The following 9 boron-doped crystals are listed with their maximum atomic spin moment and gap between filled and empty levels, as calculated with HSE06 in the program VASP. Before these calculations, the structures were relaxed with a different method, PBEsol.

| crystal | crystal structure | defect | max. spin moment of an atom (μB) | gap between filled and empty levels (eV) |
|---|---|---|---|---|
| C | – | B-doped, sheet, cell of 32 atoms | 0.13 | 0.0 |
| Si3Ge3N8 | R3 | B-doped, cell of 28 atoms | 0.12 | 0.0 |
| SiGeO4 | Pmmm | B-doped, cell of 36 atoms | 0.25 | 0.3 |
| Si3SnC4 | Amm2 | B-doped, cell of 32 atoms | 0.21 | 0.4 |
| SiCO4 | C222_1 | B-doped, cell of 24 atoms | 0.20 | 0.7 |
| ZnCdTe2 | P3m1 | B-doped, +1.5% biaxial strain in the (0001) plane, cell of 36 atoms | 0.12 | 0.0 |
| ZrSiC2 | R3m | B-doped, +3.6% biaxial strain in the (0001) plane, cell of 28 atoms | 0.27 | 0.0 |
| Sc2Ge2O7 | C2/m | B-doped, cell of 33 atoms | 0.51 | 2.2 |
| CsCSN | Pnma | B-doped, cell of 32 atoms | 0.45 | 1.7 |

There is a tendency for a larger gap between filled and empty levels to go with a larger maximum atomic spin moment. B-doped SiCO4 and B-doped ZrSiC2 go against this tendency. The gap between filled and empty levels of B-doped SiCO4 is larger (0.7 eV against 0.0 eV), while its maximum atomic spin moment is smaller: 0.20 μB against 0.27 μB. Grouping the table shows a mean gap between filled and empty levels of 1.1 eV among the 3 crystals that contain oxygen and of 0.3 eV among the remainder.